The table covers 6 films with (100) faces. Its columns give the density of states near the Fermi level and mean nearest-neighbour distance, as calculated with PBE in VASP 6.6.1.

```
crystal           crystal structure                     film  DOS within 0.2 eV of the Fermi level (states/eV per atom)  mean nearest-neighbour distance (Å)
TiMo3N2(100)                   Imm2                    8.5 Å                                                       0.79                               2.0604
WMoN2(100)                     Pnnm                    9.9 Å                                                       0.46                               2.1240
Pd2SiGe(100)                 Pmn2_1                    5.2 Å                                                       0.38                               2.4362
TiTaSi2(100)                   Immm                    5.4 Å                                                       0.83                               2.5801
TiNb(100)                      Cmmm                    9.8 Å                                                       1.49                               2.7559
La3Al2Ga3Sn(100)                  –  13 Å, Sn at the surface                                                       0.93                               2.8744
```

The smallest mean nearest-neighbour distance is found for TiMo3N2(100), with 2.0604 Å. The largest is found for La3Al2Ga3Sn(100), with 2.8744 Å. The density of states near the Fermi level and the mean nearest-neighbour distance tend to rise together. A higher density of states near the Fermi level usually goes with a larger mean nearest-neighbour distance. The tendency does not hold for TiMo3N2(100) and Pd2SiGe(100). The density of states near the Fermi level of TiMo3N2(100) is higher: 0.79 states/eV per atom against 0.38 states/eV per atom. But its mean nearest-neighbour distance is smaller: 2.0604 Å against 2.4362 Å.